### Calculated electron affinity, minimum direct gap and ionisation energy for films with (11-20) faces

Calculated electron affinity, minimum direct gap and ionisation energy for 10 films with (11-20) faces are tabulated here. Method: PBEsol, program: GPAW 26.7.0. Structures were relaxed beforehand with PBE.

```
crystal          crystal structure             film  electron affinity (eV)  minimum direct gap (eV)  ionisation energy (eV)
BN(11-20)                 wurtzite            5.1 Å                   2.659                     3.85                     6.5
GaInSbAs(11-20)               P3m1            4.4 Å                   3.538                     1.60                     5.1
Zn3TeSeS(11-20)               P3m1            4.1 Å                   3.058                     2.74                     5.8
Cd3SeS2(11-20)                P3m1            8.5 Å                   4.438                     1.54                     6.0
GaInAs2(11-20)                 R3m            6.3 Å                   4.611                     0.72                     5.0
Sn3Te2Se(11-20)              P-3m1            4.5 Å                   3.627                     1.16                     4.7
CdSnTe3(11-20)                 R3m            8.8 Å                   4.025                     0.90                     4.7
GaInSb2(11-20)                P3m1            6.8 Å                   4.404                     0.95                     5.0
GaAl3N4(11-20)                P3m1            7.9 Å                   3.383                     2.34                     5.7
SiC(11-20)                wurtzite  9.3 Å, H-capped                   2.352                     2.71                     5.1
```

The minimum direct gap and the ionisation energy tend to rise together, with some exceptions. The comparison between SiC(11-20) and Cd3SeS2(11-20) breaks the pattern. The minimum direct gap is 2.71 eV for SiC(11-20) and 1.54 eV for Cd3SeS2(11-20), but the ionisation energy of SiC(11-20), 5.1 eV, is lower than the 6.0 eV found for Cd3SeS2(11-20).